Calculations with vdW-DF-cx in SIESTA 5.4.2 yielded the density and mean nearest-neighbour distance of 10 crystals of four elements, which are listed below.

| crystal | structure | density (g/cm³) | mean nearest-neighbour distance (Å) |
|---|---|---|---|
| ZrHfSe2O2 | Pmm2 | 6.449 | 2.23 |
| Cs4ZnHgCl8 | Pm | 3.848 | 2.70 |
| Mn3TlAuO8 | Cm | 7.632 | 1.93 |
| TiVW2S8 | Pmm2 | 5.663 | 2.39 |
| AlAsPN | P-6m2 | 3.639 | 2.22 |
| Zr2HfCN2 | P3m1 | 9.160 | 2.28 |
| Ti4Te3Se3S2 | P3m1 | 5.406 | 2.58 |
| In2CdSiAs4 | I-42m | 5.211 | 2.50 |
| CdPbAsCl | P3m1 | 6.651 | 2.87 |
| NaLaPb2O6 | Amm2 | 7.188 | 2.24 |

No clear relation between the density and the mean nearest-neighbour distance is apparent in these data.